**Calculated values of gap between filled and empty levels and substitution energy for a set of phosphorus-doped crystals that contain oxygen**

Here you will find 11 phosphorus-doped crystals that contain oxygen together with their gap between filled and empty levels and substitution energy. Every value comes from a PBEsol calculation run in VASP.

```
crystal	crystal structure	defect	gap between filled and empty levels (eV)	substitution energy (eV)
MoBi6O12	R-3	P-doped, cell of 38 atoms	0.40	5.25
TiBi2O5	Cmc2_1	P-doped, cell of 32 atoms	0.36	5.61
SnO2	rutile	P-doped, +2% biaxial strain in the (001) plane, cell of 24 atoms	0.03	6.07
ZnGeO3	Pnma	P-doped, cell of 40 atoms	0.25	6.25
ZrTiO4	Pmc2_1	P-doped, cell of 24 atoms	0.54	6.59
ScZnGaO4	R3m	P-doped, cell of 28 atoms	0.00	6.63
Ti4Bi2O11	C2/m	P-doped, cell of 34 atoms	0.07	6.75
LuVO4	I4_1/amd	P-doped, cell of 36 atoms	0.29	6.95
BaSrTi2O6	Pmm2	P-doped, cell of 30 atoms	0.00	7.63
Ca2Ta2O7	Fd-3m	P-doped, cell of 44 atoms	0.00	8.11
SrTiO3	cubic perovskite	P-doped, cell of 40 atoms	0.00	8.47
```

Of all entries, P-doped MoBi6O12 has the lowest substitution energy and P-doped SrTiO3 the highest, at 5.25 eV and 8.47 eV respectively. On the whole, gap between filled and empty levels and substitution energy move in opposite directions here: a larger gap between filled and empty levels usually comes with a lower substitution energy. One exception is P-doped LuVO4. Its gap between filled and empty levels is larger than that of P-doped SnO2 (0.29 eV against 0.03 eV), yet its substitution energy is higher (6.95 eV against 6.07 eV). Of the crystals in the table, 3 contain bismuth. Their mean substitution energy is 5.87 eV, while the rest average 7.09 eV. We treat the defects as neutral and take the pure elements as the source and sink for added or removed atoms.